# Crystals that contain yttrium compared by band gaps

For 13 crystals that contain yttrium, the band gaps were calculated with PBEsol, using SIESTA 5.4.2. The results are collected in the table that follows. The geometries were not optimised in these calculations but taken from an earlier relaxation with r2SCAN. The mean atomic mass is included for reference. It depends only on the formula and not on any calculation.

| crystal | structure | mean atomic mass (u) | band gap (eV) |
|---|---|---|---|
| YSc3AlN5 | Imm2 | 32.08 | 0.17 |
| YScAl2N4 | Cm | 30.48 | 0.91 |
| YSc2AlInN5 | Imm2 | 39.07 | 0.67 |
| LaYAu2O4 | P-3m1 | 85.72 | 2.77 |
| Y5Sn3 | P6_3/mcm | 100.08 | 0.00 |
| YSc4GaN6 | Cm | 35.21 | 0.36 |
| YGaO3 | R-3c | 41.33 | 4.04 |
| Lu2YCd3 | P-3m1 | 129.35 | 0.00 |
| YGa4N5 | C2/m | 43.78 | 1.46 |
| YScIn2N4 | Cm | 52.44 | 1.11 |
| YAuO2 | P6_3/mmc | 79.47 | 2.75 |
| LuYSi2O7 | C2/c | 39.28 | 4.70 |
| Y3Ga2InN6 | Cm | 50.42 | 1.18 |

The mean atomic mass does not appear to follow the band gap in any recognisable way here. The 4 crystals that contain oxygen have a mean band gap of 3.56 eV, the others one of 0.65 eV. Not every crystal in this list is known to be obtainable, and calculations of this sort cannot decide the question. A few exist only on paper.